# Calculated electron affinity, ionisation energy and minimum direct gap of films that contain oxygen

For each of the 17 films that contain oxygen below, the electron affinity, ionisation energy and minimum direct gap were calculated with HSE06@PBE, using GPAW. All structures used here had previously been relaxed with LDA.

<table>
<tr><th>crystal</th><th>crystal structure</th><th>film</th><th>electron affinity (eV)</th><th>ionisation energy (eV)</th><th>minimum direct gap (eV)</th></tr>
<tr><td>RbLiO(11-20)</td><td>P6_3/mmc</td><td>3.4 Å</td><td>0.870</td><td>2.9</td><td>1.999</td></tr>
<tr><td>LuAl3O6(0001)</td><td>–</td><td>9 Å, Lu at the surface</td><td>1.215</td><td>3.3</td><td>2.148</td></tr>
<tr><td>CsKO(110)</td><td>half-Heusler</td><td>4.7 Å</td><td>1.106</td><td>3.4</td><td>2.279</td></tr>
<tr><td>CdSnO3(0001)</td><td>–</td><td>15 Å, Cd at the surface</td><td>4.410</td><td>7.5</td><td>3.115</td></tr>
<tr><td>SrO(110)</td><td>rock salt</td><td>7.2 Å</td><td>1.159</td><td>4.3</td><td>3.259</td></tr>
<tr><td>Al2GaInO6(10-10)</td><td>P-3m1</td><td>8.2 Å</td><td>3.818</td><td>7.2</td><td>3.500</td></tr>
<tr><td>LaYO3(11-20)</td><td>P-3m1</td><td>7.5 Å</td><td>1.087</td><td>5.2</td><td>4.179</td></tr>
<tr><td>MgSnO3(0001)</td><td>R-3</td><td>18.6 Å</td><td>2.541</td><td>7.3</td><td>4.825</td></tr>
<tr><td>NbBO4(110)</td><td>I4_1/amd</td><td>8.7 Å</td><td>4.221</td><td>9.1</td><td>4.862</td></tr>
<tr><td>ZrO2(100)</td><td>P4_2/nmc</td><td>8.9 Å</td><td>1.311</td><td>6.2</td><td>4.924</td></tr>
<tr><td>CaZrO3(11-20)</td><td>P3m1</td><td>7.1 Å</td><td>0.891</td><td>5.7</td><td>4.938</td></tr>
<tr><td>BaCO3(001)</td><td>Pnma</td><td>17.7 Å</td><td>0.551</td><td>5.5</td><td>4.943</td></tr>
<tr><td>MgO(001)</td><td>rock salt</td><td>8.3 Å</td><td>1.281</td><td>6.5</td><td>5.198</td></tr>
<tr><td>TaAlO4(100)</td><td>I-4m2</td><td>7.6 Å</td><td>3.112</td><td>8.2</td><td>5.303</td></tr>
<tr><td>Si2N2O(110)</td><td>–</td><td>14 Å, N at the surface</td><td>2.393</td><td>7.7</td><td>5.477</td></tr>
<tr><td>MgSiO3(11-20)</td><td>R-3</td><td>4.7 Å</td><td>2.311</td><td>8.0</td><td>5.759</td></tr>
<tr><td>GaPO4(110)</td><td>C222_1</td><td>14.5 Å</td><td>3.634</td><td>9.8</td><td>6.420</td></tr>
</table>

Of the crystals listed, CdSnO3(0001) has the largest electron affinity (4.410 eV) and BaCO3(001) the smallest (0.551 eV). As a rule, though not always, a larger electron affinity comes with a higher ionisation energy. Compare LuAl3O6(0001) and CaZrO3(11-20): the electron affinity is larger for LuAl3O6(0001) (1.215 eV as opposed to 0.891 eV), yet the ionisation energy of LuAl3O6(0001) is lower, at 3.3 eV against 5.7 eV.